Computed effective electron mass and minimum direct gap for crystals that contain gallium

This table holds calculated effective electron mass and minimum direct gap for 17 crystals that contain gallium, obtained with PBE+D3(BJ) in Quantum ESPRESSO. The mean atomic mass was derived from the formula rather than computed.

| crystal | mean atomic mass (u) | electron mass (mₑ) | minimum direct gap (eV) |
|---|---|---|---|
| Ga2TeSe (P3m1) | 86.50 | 0.087 | 0.3 |
| GaIn2Se2S (Cm) | 81.56 | 0.113 | 0.6 |
| GaInSe2 (P6_3mc) | 85.62 | 0.079 | 0.4 |
| LiGaNCl (R3m) | 31.53 | 0.239 | 2.4 |
| Ga2SeS (P6_3mc) | 62.62 | 0.157 | 1.2 |
| AlGa2B3P6 (Amm2) | 32.06 | 0.220 | 0.9 |
| GaIn3Se2S2 (P3m1) | 79.53 | 0.128 | 0.5 |
| GaBP2 (R3m) | 35.62 | 0.320 | 1.2 |
| GaIn3Se3S (P3m1) | 85.39 | 0.087 | 0.5 |
| AlGaB2N4 (P-6m2) | 21.79 | 0.760 | 2.3 |
| GaInSe2 (P-3m1) | 85.62 | 0.080 | 0.4 |
| AlGa2B3N6 (P-6) | 23.57 | 0.469 | 2.6 |
| Ga3P3H2 (R3m) | 38.01 | 0.206 | 1.5 |
| Ga2In2Se3S (R3m) | 79.76 | 0.095 | 0.4 |
| Ga2PBr (R3m) | 62.58 | 0.408 | 1.4 |
| AlGaO3 (R3m) | 28.94 | 0.305 | 2.0 |
| Al2GaBN4 (Cm) | 23.82 | 0.374 | 3.0 |

A larger minimum direct gap tended to go with a lower mean atomic mass. Ga2PBr and AlGa2B3P6 went against this. Ga2PBr had the larger minimum direct gap, 1.4 eV against 0.9 eV, but its mean atomic mass, 62.58 u, was higher than the 32.06 u of AlGa2B3P6. Another pair that did not follow the tendency was GaIn3Se3S and Ga2In2Se3S. GaIn3Se3S had the larger minimum direct gap (0.5 eV versus 0.4 eV), but its mean atomic mass was higher, at 85.39 u against 79.76 u.